Using SIESTA 5.4.2 with LDA, we calculated the mean nearest-neighbour distance and band gap of 9 crystals that contain strontium. The table summarises these values. Unlike the other columns, the mean atomic mass needs no calculation of the crystal. The formula fixes it.

| crystal | structure | mean atomic mass (u) | mean nearest-neighbour distance (Å) | band gap (eV) |
|---|---|---|---|---|
| SrHCl | P4/nmm | 41 | 2.625 | 3.8 |
| SrSi2 | P4_332 | 48 | 2.643 | 0.0 |
| SrCa3O4 | Pm-3m | 34 | 2.412 | 3.1 |
| SrHf2PbO6 | I-42m | 75 | 2.161 | 3.4 |
| SrClF | P4/nmm | 47 | 2.630 | 5.9 |
| Sr2ZrSnO6 | C2/m | 48 | 2.143 | 3.8 |
| BaSrBrN | P2/m | 80 | 2.812 | 1.2 |
| BaSrPb2O6 | P4mm | 74 | 2.234 | 0.0 |
| BaSrTi2O6 | Amm2 | 42 | 2.073 | 1.8 |

The largest mean nearest-neighbour distance in the table belongs to BaSrBrN (2.812 Å). The smallest mean nearest-neighbour distance belongs to BaSrTi2O6 (2.073 Å). Knowing the mean nearest-neighbour distance of a crystal here tells us little about its mean atomic mass. Although SrHf2PbO6 and Sr2ZrSnO6 share nearly the same mean nearest-neighbour distance, 2.161 Å and 2.143 Å, they differ clearly in mean atomic mass, which is 75 u for SrHf2PbO6 and 48 u for Sr2ZrSnO6.